## Calculated elastic constant C44 and elastic constant C11 of crystals that contain zirconium

The table below lists the elastic constant C44 and elastic constant C11 of 12 crystals that contain zirconium, all calculated with rev-vdW-DF2 in CP2K.

| crystal | structure | C44 (GPa) | C11 (GPa) |
|---|---|---|---|
| ZrO2 | CdI2 type | 7.20 | 339 |
| Zr2Se3S | P3m1 | 12.06 | 121 |
| ZrHfSe2S2 | P3m1 | 12.28 | 133 |
| ZrZn | CsCl type | 71.10 | 144 |
| Zr2Si | R-3m | 71.44 | 123 |
| SrZrO3 | cubic perovskite | 77.30 | 331 |
| ZrPd3 | Cu3Au type | 100.68 | 273 |
| SrZrN2 | R-3m | 103.18 | 310 |
| ZrN | rock salt | 120.35 | 560 |
| ZrNbCN | P4/mmm | 152.14 | 466 |
| ZrC | rock salt | 155.29 | 490 |
| ZrTiC2 | P4/mmm | 157.32 | 454 |

The elastic constant C11 ranges from 121 GPa for Zr2Se3S up to 560 GPa for ZrN. As a rule, the elastic constant C11 and the elastic constant C44 rise together here, although the rule need not hold for every pair.

A case that runs against it is ZrO2, whose elastic constant C11 of 339 GPa exceeds the 123 GPa of Zr2Si, while its elastic constant C44 of 7.20 GPa is lower than the value for Zr2Si, 71.44 GPa. Splitting the table helps: the 3 crystals that contain carbon average 470 GPa in elastic constant C11, while the others average 259 GPa.